# Outward shift of the neighbours, defect formation energy and maximum shift of a host atom for point defects in crystals that contain boron

Below are 12 point defects in crystals that contain boron with their outward shift of the neighbours, defect formation energy and maximum shift of a host atom. All values come from PET-OMat-S calculations run in UPET 0.3.1.

```
crystal,crystal structure,defect,mean outward shift of neighbours (Å),defect formation energy (eV),max. shift of a host atom (Å)
GaB5As6,Pmm2,"B-on-As antisite (site 3 of 4), cell of 24 atoms",-0.3,2.3,0.262
GaBP2,P3m1,"B-on-P antisite (next to 3 B and 1 Ga), cell of 36 atoms",-0.2,2.5,0.324
AlB2Sb2As,P3m1,"Al vacancy, cell of 23 atoms",-0.2,2.3,0.260
Mg6Zn2BN,P4/mmm,"B-on-Zn antisite, cell of 40 atoms",-0.1,2.1,0.630
Fe2MoB4,Immm,"B vacancy (9-fold site), cell of 34 atoms",-0.1,1.1,0.068
NaPt3B,P6/mmm,"B vacancy, cell of 29 atoms",0.0,1.9,0.117
Ni23B6,Fm-3m,"B vacancy, cell of 28 atoms",0.0,1.7,0.031
HfB2,P6/mmm,"Hf vacancy, cell of 53 atoms",0.0,1.8,0.026
MgAl3B8,Pmmm,"Al vacancy (site 2 of 2), cell of 47 atoms",0.0,0.5,0.103
ScRuB,P-62m,"B vacancy (9-fold site), cell of 26 atoms",0.0,0.8,0.108
ZrTaB2,R-3m,"Zr-on-Ta antisite, cell of 28 atoms",0.1,0.8,0.065
BaB6,Pm-3m,"B vacancy, cell of 27 atoms",0.1,4.4,0.146
```

Across the table the defect formation energy ranges from 0.5 eV for the Al vacancy in MgAl3B8 to 4.4 eV for the B vacancy in BaB6. There is a general tendency for the defect formation energy to be higher in crystals where the maximum shift of a host atom is larger. The tendency does not hold for the B-on-Zn antisite in Mg6Zn2BN and the B vacancy in BaB6. With a maximum shift of a host atom of 0.630 Å against 0.146 Å, the B-on-Zn antisite in Mg6Zn2BN still has a defect formation energy of 2.1 eV, which is lower than the 4.4 eV of the B vacancy in BaB6. The same happens for the Al vacancy in MgAl3B8 compared with the Hf vacancy in HfB2. With 0.103 Å against 0.026 Å, the Al vacancy in MgAl3B8 has the larger maximum shift of a host atom of the two, while its defect formation energy (0.5 eV) is lower than that of the Hf vacancy in HfB2 (1.8 eV).

Energies of the neutral defects here are computed for atoms taken from or given to the pure elements.